### Table of density of states near the Fermi level and elastic constant C44 for crystals that contain indium

For 6 crystals that contain indium, density of states near the Fermi level and elastic constant C44 were computed using PBEsol in Quantum ESPRESSO, and the results are collected below.

```
crystal,DOS within 0.2 eV of the Fermi level (states/eV per atom),C44 (GPa)
GaIn3N4 (Pm-3m),0.2,132.2
InAgO (P4/mmm),0.2,3.0
SrIn2H2 (P-3m1),0.1,29.4
ZnIn (CsCl type),0.4,3.8
InN (rock salt),0.0,125.1
Sc3InO (Pm-3m),0.6,73.3
```

Between InN (0.0 states/eV per atom) and Sc3InO (0.6 states/eV per atom) lies the whole spread of density of states near the Fermi level in this table. Within this set, the density of states near the Fermi level cannot be read off from the elastic constant C44.